**Calculated minimum direct gap, ionisation energy and electron affinity of films with (100) faces**

Calculated minimum direct gap, ionisation energy and electron affinity are given below for 13 films with (100) faces. All values were obtained with HSE06@PBE using GPAW. The crystal structures were relaxed beforehand with r2SCAN.

| crystal | crystal structure | film | minimum direct gap (eV) | ionisation energy (eV) | electron affinity (eV) |
|---|---|---|---|---|---|
| MgTaNbO6(100) | P-42_1m | 4.7 Å | 5.109 | 9.182 | 4.1 |
| BaLi2GeS4(100) | I-42m | 16.7 Å | 3.232 | 6.824 | 3.6 |
| CdPb2S3(100) | Immm | 8.0 Å | 2.405 | 5.098 | 3.1 |
| HfSnO4(100) | Cmmm | 13.4 Å | 3.288 | 8.708 | 5.5 |
| YClO(100) | P4/nmm | 7.7 Å | 6.167 | 7.685 | 1.7 |
| GaAlAs2(100) | Pmn2_1 | 10.1 Å | 1.437 | 5.526 | 4.1 |
| AlInAsP(100) | Pmn2_1 | 6.1 Å | 1.293 | 5.801 | 4.5 |
| Cs2PdI6(100) | I4/mmm | 8.9 Å | 1.652 | 6.493 | 4.8 |
| RbAuI3(100) | C2/m | 17.6 Å | 1.245 | 5.562 | 4.4 |
| CsAuBr3(100) | I4/mmm | 3.8 Å | 1.645 | 6.470 | 4.8 |
| ZrSeO(100) | P4/nmm | 3.6 Å | 2.742 | 6.100 | 3.7 |
| SiO2(100) | I4_1/amd | 7.0 Å | 6.659 | 8.514 | 2.1 |
| AlGa4As5(100) | Imm2 | 4.0 Å | 2.350 | 5.731 | 3.4 |

As a rule, though not always, a higher ionisation energy comes with a larger minimum direct gap. The tendency does not hold for AlInAsP(100) and CdPb2S3(100). Although AlInAsP(100) has a higher ionisation energy (5.801 eV, against 5.098 eV for CdPb2S3(100)), its minimum direct gap of 1.293 eV is smaller than the 2.405 eV of CdPb2S3(100). SiO2(100) has the largest minimum direct gap in the table, at 6.659 eV, while RbAuI3(100) has the smallest, at 1.245 eV.